# Volume per atom and band gap in crystals of space group R-3m that contain oxygen

Here we look at 8 crystals of space group R-3m that contain oxygen. The table shows their volume per atom and band gap. We calculated these values with PBE, using VASP.

| crystal | volume per atom (Å³) | band gap (eV) |
|---|---|---|
| Na2CdSe2O6 | 15.50 | 3.461 |
| Sr2TeO | 26.54 | 1.083 |
| Li3MnNi3O8 | 9.25 | 0.000 |
| BeAu4O6 | 15.23 | 0.390 |
| Cr3FeCo2O8 | 10.33 | 0.000 |
| AuAsO2 | 14.84 | 0.295 |
| Nb2CO | 11.57 | 0.000 |
| RbBiO2 | 19.19 | 0.843 |

Now compare the band gap with the volume per atom. Crystals with a larger band gap mostly have a larger volume per atom as well. This is a tendency, not a strict rule. Take Na2CdSe2O6 and Sr2TeO as a counterexample. Their band gap values are 3.461 eV and 1.083 eV. Their volume per atom values are 15.50 Å³ and 26.54 Å³. So Na2CdSe2O6 has the larger band gap, but its volume per atom is smaller. PBE usually gives volumes slightly larger than measured ones. So its densities are slightly too low.